# Calculated formation energy and mean nearest-neighbour distance for crystals of two elements

Values of formation energy and mean nearest-neighbour distance for 10 crystals of two elements. They were calculated in VASP 6.6.1 with PBE. The mean atomic mass is given for reference. It follows directly from the formula.

| crystal | mean atomic mass (u) | formation energy (eV/atom) | mean nearest-neighbour distance (Å) |
|---|---|---|---|
| MnSi2 (I4/mcm) | 37.0 | -0.250 | 2.410 |
| V2N (R-3m) | 38.6 | -0.843 | 1.997 |
| Mn2Mo (P6_3/mmc) | 68.6 | -0.084 | 2.455 |
| TiIn (R-3m) | 81.3 | -0.001 | 3.009 |
| In2Se3 (Ia-3) | 93.3 | -0.444 | 2.729 |
| TaAs2 (I4/mmm) | 110.3 | -0.234 | 2.783 |
| In3Ru (P4_2/mnm) | 111.4 | -0.138 | 2.696 |
| Ta5As4 (I4/m) | 133.8 | -0.512 | 2.668 |
| Pd2Pt3 (R-3m) | 159.6 | -0.029 | 2.788 |
| CuPt3 (Pmmm) | 162.2 | -0.062 | 2.710 |

There is a tendency here. Crystals with a higher formation energy usually have a larger mean nearest-neighbour distance. Mn2Mo goes against this: its formation energy is higher than that of In2Se3 (-0.084 eV/atom against -0.444 eV/atom), yet its mean nearest-neighbour distance is smaller (2.455 Å against 2.729 Å). A further case runs against the trend. MnSi2 has a higher formation energy than Ta5As4 (-0.250 eV/atom and -0.512 eV/atom). Even so, the mean nearest-neighbour distance of MnSi2 is smaller than that of Ta5As4 (2.410 Å and 2.668 Å). The formation energy of TiIn is -0.001 eV/atom, the highest here. The formation energy of V2N is -0.843 eV/atom, the lowest here.